### Maximum atomic spin moment and density of states near the Fermi level of films that contain manganese

The following table gives calculated values of maximum atomic spin moment and density of states near the Fermi level for 12 films that contain manganese. All calculations used LDA and were run in SIESTA. Structural relaxation was carried out separately, with PBEsol, prior to these calculations.

| crystal | crystal structure | film | max. spin moment of an atom (μB) | DOS within 0.2 eV of the Fermi level (states/eV per atom) |
|---|---|---|---|---|
| MnFeNiPd(110) | Pmm2 | 6.4 Å | 3.79 | 0.916 |
| MnCoAs(100) | Pmm2 | 5.3 Å | 3.66 | 0.951 |
| Mn3BiSb2(10-10) | – | 10 Å, Bi at the surface | 3.33 | 0.786 |
| CsMn2P2(101) | I4/mmm | 7.3 Å | 2.99 | 0.529 |
| TiMnGa2(110) | Pmmm | 6.6 Å | 2.87 | 0.854 |
| MnFe2Ni3(001) | P2/m | 12.2 Å | 2.80 | 1.199 |
| MnSi(001) | P2_13 | 6.7 Å | 2.76 | 0.666 |
| Mn2Ga5(100) | P4/mbm | 8.7 Å | 2.75 | 0.501 |
| NbMnP(010) | Pnma | 5.4 Å | 2.63 | 1.052 |
| KMnFeAs2(110) | Cmme | 4.9 Å | 2.56 | 0.774 |
| VMnO4(100) | Cmmm | 9.4 Å | 2.54 | 0.486 |
| TaMn2Al(110) | Heusler | 8.4 Å | 2.21 | 1.003 |

Within this set, the density of states near the Fermi level does not follow the maximum atomic spin moment in any clear way. Although the maximum atomic spin moment of MnFe2Ni3(001) (2.80 μB) nearly equals that of MnSi(001) (2.76 μB), the density of states near the Fermi level differs clearly, 1.199 states/eV per atom for MnFe2Ni3(001) and 0.666 states/eV per atom for MnSi(001).